Calculated with PET-OMat-S in UPET, the elastic constant C12, volume per atom, shear modulus and Debye temperature of 10 crystals that contain indium are summarized in the following table.

```
crystal,structure,C12 (GPa),volume per atom (Å³),shear modulus (GPa),elastic Debye temperature (K)
InFeBi2O6,R3,112.85,13.920,39.56,305
AlInAu2O4,R-3m,84.93,13.303,41.81,299
InFe2Co4Ge,P4/nmm,80.69,12.559,61.29,379
Cr4GaIn,P4/nmm,74.78,13.722,77.34,430
LaInRh2Bi,I4mm,72.17,23.581,17.42,160
Mg3InC,Pm-3m,39.08,18.216,35.74,394
InSn3,I4/mmm,38.69,27.768,5.10,95
In4NiAg,P4/mmm,36.52,22.493,25.52,214
In4AgAu,P4/mmm,31.73,25.221,17.40,164
In3As2N,I-4m2,29.02,24.360,28.45,255
```

Of all entries, InFeBi2O6 has the highest elastic constant C12 (112.85 GPa) and In3As2N the lowest (29.02 GPa). With few exceptions, the volume per atom is smaller where the elastic constant C12 is higher. Exceptions do occur. InFeBi2O6 has a higher elastic constant C12 than InFe2Co4Ge (112.85 GPa against 80.69 GPa), yet its volume per atom is larger (13.920 Å³ against 12.559 Å³). For Mg3InC and InSn3, the elastic constant C12 is nearly identical (39.08 GPa, 38.69 GPa), while the volume per atom differs clearly (18.216 Å³, 27.768 Å³).